# Calculated mean nearest-neighbour distance and density of crystals that contain carbon

For 11 crystals that contain carbon, the table reports mean nearest-neighbour distance and density as obtained from calculations with r2SCAN. These calculations were carried out in the unnamed plane-wave code. The mean atomic mass requires no calculation beyond the formula of each crystal.

| crystal | structure | mean nearest-neighbour distance (Å) | mean atomic mass (u) | density (g/cm³) |
|---|---|---|---|---|
| V3MoC2 | P-3m1 | 2.04 | 45.5 | 6.740 |
| HfTa2Nb2C5 | Cm | 2.23 | 78.6 | 11.451 |
| LiAuB2C2 | P-3m1 | 1.88 | 41.6 | 6.349 |
| Nb4C3N | Fmm2 | 2.25 | 52.7 | 7.687 |
| Si8Ge2SnC | Cm | 2.24 | 41.7 | 3.527 |
| K2CO3 | P6_3/mmc | 1.78 | 23.0 | 2.354 |
| Si5C7 | C2 | 1.75 | 18.7 | 3.179 |
| Si3SnC2 | Cmc2_1 | 2.02 | 37.8 | 4.472 |
| Al4C3 | R-3m | 1.96 | 20.6 | 2.981 |
| LiC | Immm | 1.72 | 9.5 | 1.349 |
| Al4SiC2 | R3m | 2.12 | 22.9 | 2.752 |

Across the table, the density is highest for HfTa2Nb2C5 and lowest for LiC. The two values are 11.451 g/cm³ and 1.349 g/cm³. Where the density is higher, the mean atomic mass is usually higher as well. One exception concerns Si5C7 and K2CO3. Of the two, Si5C7 has the higher density, at 3.179 g/cm³ compared with 2.354 g/cm³. Its mean atomic mass of 18.7 u is nevertheless lower than the 23.0 u found for K2CO3. Although the atoms of K2CO3 are heavier than those of Si5C7, K2CO3 is less dense. The reason is its volume per atom of 16.2 Å³, compared with 9.8 Å³. Density is mean atomic mass divided by this volume.